**Gold-doped crystals that contain oxygen: distance to the site's neighbours, density of states near the Fermi level and change in volume per atom**

Listed here are 6 gold-doped crystals that contain oxygen with their distance to the site's neighbours, density of states near the Fermi level and change in volume per atom. I obtained every value from PBEsol calculations run in the unnamed code.

<table>
<tr><th>crystal</th><th>crystal structure</th><th>defect</th><th>mean distance to neighbours (Å)</th><th>DOS within 0.4 eV of the Fermi level (states/eV per atom)</th><th>change in volume (%)</th></tr>
<tr><td>ZnCdO2</td><td>R-3m</td><td>Au-doped, cell of 28 atoms</td><td>2.367</td><td>0.11</td><td>1.0</td></tr>
<tr><td>SrCu2O3</td><td>Cmmm</td><td>Au-doped, cell of 36 atoms</td><td>2.024</td><td>0.30</td><td>1.5</td></tr>
<tr><td>Cd5HgO6</td><td>C2/m</td><td>Au-doped, cell of 36 atoms</td><td>2.274</td><td>0.07</td><td>1.7</td></tr>
<tr><td>SrCuO2</td><td>P4/mmm</td><td>Au-doped, cell of 32 atoms</td><td>2.035</td><td>0.19</td><td>1.8</td></tr>
<tr><td>CaNi4O8</td><td>R-3m</td><td>Au-doped, cell of 26 atoms</td><td>1.995</td><td>0.43</td><td>3.2</td></tr>
<tr><td>Al2NiO4</td><td>spinel</td><td>Au-doped, cell of 28 atoms</td><td>2.121</td><td>0.40</td><td>3.3</td></tr>
</table>

- At the top end of change in volume per atom is Au-doped Al2NiO4 with 3.3 %. At the bottom end is Au-doped ZnCdO2 with 1.0 %.
- Crystals with a higher density of states near the Fermi level mostly have a larger change in volume per atom as well.
- Au-doped ZnCdO2 goes against this. Its density of states near the Fermi level is higher than that of Au-doped Cd5HgO6 (0.11 states/eV per atom against 0.07 states/eV per atom), yet its change in volume per atom is smaller (1.0 % against 1.7 %).